Calculated distance to the site's neighbours and change in volume per atom for point defects in crystals that contain tantalum

The table lists distance to the site's neighbours and change in volume per atom for 11 point defects in crystals that contain tantalum, all calculated with CHGNet 0.3.0 in the chgnet package.

```
crystal	crystal structure	defect	mean distance to neighbours (Å)	change in volume (%)
LuTaO4	C2/c	W-doped, cell of 24 atoms	1.951	0.4
TaNbAl2O8	Cm	N-doped, cell of 36 atoms	1.874	0.1
TaNbAsP	Imm2	Hf-doped, cell of 36 atoms	2.647	0.7
TaMo	Cmmm	6.25% Nb	2.827	0.4
TaCr2	cubic Laves	25% Ti	2.885	-1.4
CaTa4O11	P6_322	V-doped, cell of 32 atoms	1.948	-1.1
Ta2O5	Cmmm	10% N	1.911	1.1
Ba5Ta4O15	P-3m1	Br-doped, cell of 24 atoms	2.612	8.8
Ta2N	P-31m	5.56% Sb	2.674	2.7
Ta3VO10	Pm	10% N	2.002	1.3
TaNbRu2	P4/mmm	12.5% W, −0.8% biaxial strain in the (001) plane	2.740	-0.2
```

Of all entries, Br-doped Ba5Ta4O15 comes out with the largest change in volume per atom (8.8 %) and TaCr2 with 25% Ti with the smallest change in volume per atom (-1.4 %). No clear relation between change in volume per atom and distance to the site's neighbours shows up in this table.